**Crystals of two elements: calculated band gaps**

For 8 crystals of two elements, the band gaps were calculated with WC, using Quantum ESPRESSO. The results are given in the table below. All calculations use crystal structures that had previously been relaxed with PBEsol. The mean atomic mass is given by the formula of each crystal and does not come from the calculations.

<table>
<tr><th>crystal</th><th>band gap (eV)</th><th>mean atomic mass (u)</th></tr>
<tr><td>MnNi3 (Cu3Au type)</td><td>0.0</td><td>57.75</td></tr>
<tr><td>CrAs (NiAs type)</td><td>0.0</td><td>63.46</td></tr>
<tr><td>TaP (WC type)</td><td>0.0</td><td>105.96</td></tr>
<tr><td>Ta2Ni (I4/mcm)</td><td>0.0</td><td>140.20</td></tr>
<tr><td>ZnO (wurtzite)</td><td>0.7</td><td>40.69</td></tr>
<tr><td>Ta2O5 (Cmmm)</td><td>2.2</td><td>63.13</td></tr>
<tr><td>TiO2 (Pbcn)</td><td>2.7</td><td>26.62</td></tr>
<tr><td>LiC (Immm)</td><td>3.2</td><td>9.48</td></tr>
</table>

Among the crystals listed, 3 contain oxygen. Their mean band gap is 1.9 eV, compared with 0.6 eV for the rest. In most cases, the crystals with a larger band gap are those with a lower mean atomic mass. One exception concerns Ta2O5 and MnNi3. The band gap is larger for Ta2O5 (2.2 eV) than for MnNi3 (0.0 eV), while the mean atomic mass of Ta2O5, at 63.13 u, is higher than that of MnNi3, at 57.75 u.